Calculated band gap, effective electron mass and effective hole mass of crystals that contain oxygen

Using VASP 6.6.1 with mBJ, we computed band gap, effective electron mass and effective hole mass for 8 crystals that contain oxygen. The values follow. Prior to these runs, each structure was relaxed with LDA. The mean atomic mass is taken from the formula rather than computed.

```
crystal        structure  band gap (eV)  mean atomic mass (u)  electron mass (mₑ)  hole mass (mₑ)
Ca2MgCdSi4O12         C2            6.5                  26.1                0.50            3.54
AlGaO3               R3c            6.2                  28.9                0.40            1.67
Zr2SiGeO8           C2/m            2.8                  34.3                0.59            2.08
SiGeSn2O8           C2/m            3.4                  38.8                0.31            1.73
MgZn2CdO4          P-4m2            2.4                  41.4                0.40            1.16
GeSnO3              Amm2            2.6                  47.9                0.40            1.39
Hf2SiGeO8           C2/m            3.6                  48.8                0.50            2.03
SrCaPb2O6          I-42m            0.8                  63.8                0.25            0.73
```

A larger effective electron mass mostly goes with a larger effective hole mass. Compared with SiGeSn2O8, MgZn2CdO4 has a larger effective electron mass (0.40 mₑ, 0.31 mₑ) and still a smaller effective hole mass (1.16 mₑ, 1.73 mₑ). The effective electron mass spans from 0.25 mₑ for SrCaPb2O6 to 0.59 mₑ for Zr2SiGeO8. Averaged over the 4 crystals that contain silicon, the effective electron mass is 0.47 mₑ. For the rest it is 0.36 mₑ.